**Calculated mean nearest-neighbour distance, work function and density of states near the Fermi level of single layers that contain sulfur**

Calculated values of the mean nearest-neighbour distance, work function and density of states near the Fermi level are reported here for 6 single layers that contain sulfur. All calculations used vdW-DF-C09 as implemented in SIESTA 5.4.2.

\begin{tabular}{lrrr}
\hline
crystal & mean nearest-neighbour distance (Å) & work function (eV) & DOS within 0.2 eV of the Fermi level (states/eV per atom) \\
\hline
Zr3SnS8 & 2.57 & 6.42 & 0.1 \\
TaWMoS6 & 2.42 & 5.82 & 0.4 \\
NbSn3S8 & 2.54 & 5.91 & 0.4 \\
NbWMoS6 & 2.42 & 5.88 & 0.4 \\
VWMoS6 & 2.38 & 5.83 & 0.5 \\
NbMoS4 & 2.43 & 6.02 & 0.5 \\
\hline
\end{tabular}

- The table shows a tendency for mean nearest-neighbour distance and work function to increase together: where the mean nearest-neighbour distance is larger, the work function is mostly larger.
- The tendency does not hold for TaWMoS6 compared with VWMoS6. Although the mean nearest-neighbour distance of TaWMoS6 is larger, 2.42 Å as opposed to 2.38 Å, its work function of 5.82 eV is smaller than the 5.83 eV of VWMoS6.
- In terms of mean nearest-neighbour distance, Zr3SnS8 (2.57 Å) and VWMoS6 (2.38 Å) mark the two ends of the range.